### Calculated formation energy, mean nearest-neighbour distance and density of crystals that contain lead

Using UPET at the PET-OMat-S level, we calculated the formation energy, mean nearest-neighbour distance and density of 9 crystals that contain lead. The results are tabulated below.

\begin{tabular}{lrrr}
\hline
crystal & formation energy (eV/atom) & mean nearest-neighbour distance (Å) & density (g/cm³) \\
\hline
CaCdPb (P-62m) & -0.40 & 3.14 & 6.89 \\
TaGe2Pb2C (P3m1) & 0.71 & 2.50 & 8.91 \\
Zn3Pb2SeS4 (Imm2) & -0.57 & 2.53 & 5.20 \\
PbBi2Te4 (I-4m2) & -0.16 & 3.12 & 7.24 \\
Si5PbC6 (P31m) & 0.08 & 1.92 & 5.02 \\
ZnCdPbSe3 (P3m1) & -0.52 & 2.65 & 5.60 \\
CdPb2Cl6 (P-31m) & -1.28 & 2.75 & 4.53 \\
In5Fe6Pb (Immm) & 0.14 & 2.68 & 8.35 \\
Pb5SeS4 (R-3m) & -0.55 & 3.02 & 7.47 \\
\hline
\end{tabular}

The highest density in the table belongs to TaGe2Pb2C, at 8.91 g/cm³, and the lowest to CdPb2Cl6, at 4.53 g/cm³. There is a broad tendency for a higher formation energy to go with a higher density. The tendency does not hold for Si5PbC6 and Pb5SeS4. The formation energy is 0.08 eV/atom for Si5PbC6 and -0.55 eV/atom for Pb5SeS4, while the density is 5.02 g/cm³ and 7.47 g/cm³ respectively, so the density of Si5PbC6 is lower. Averaged over the 3 crystals that contain cadmium, the density is 5.67 g/cm³. The remaining crystals average 7.03 g/cm³.